We report the Fermi velocity, mean nearest-neighbour distance and density of 15 crystals that contain ruthenium. All values were computed with r2SCAN in VASP.

\begin{tabular}{lrrrr}
\hline
crystal & structure & mean Fermi velocity (×10⁵ m/s) & mean nearest-neighbour distance (Å) & density (g/cm³) \\
\hline
Al2Ru & P-3m1 & 5.846 & 2.54 & 5.82 \\
TaRu & P4/mmm & 5.111 & 2.74 & 14.83 \\
NbAlRu2 & P4/mmm & 4.727 & 2.66 & 9.10 \\
NbRu2Mo & I4/mmm & 4.534 & 2.75 & 10.63 \\
RuW2 & P-3m1 & 4.308 & 2.68 & 16.91 \\
HfTlIrRu & F-43m & 3.955 & 2.81 & 16.47 \\
NiRu2 & Immm & 3.942 & 2.59 & 11.45 \\
NiPtRu2 & P4mm & 3.929 & 2.60 & 14.26 \\
ZnRu2Ge & P4/mmm & 3.784 & 2.58 & 10.45 \\
CuRu & WC type & 3.771 & 2.62 & 10.64 \\
Pt3Ru & Cu3Au type & 3.451 & 2.76 & 19.15 \\
AlCoCuRu & P4mm & 3.249 & 2.49 & 8.48 \\
NbRuSi & half-Heusler & 3.233 & 2.56 & 7.16 \\
NiPtRu2 & P-6m2 & 3.194 & 2.57 & 14.16 \\
TiTaCuRu & F-43m & 2.687 & 2.69 & 10.90 \\
\hline
\end{tabular}

Among these crystals, the Fermi velocity is highest for Al2Ru (5.846 ×10⁵ m/s). It is lowest for TiTaCuRu (2.687 ×10⁵ m/s). The Fermi velocity and the mean nearest-neighbour distance show no clear relation in this table.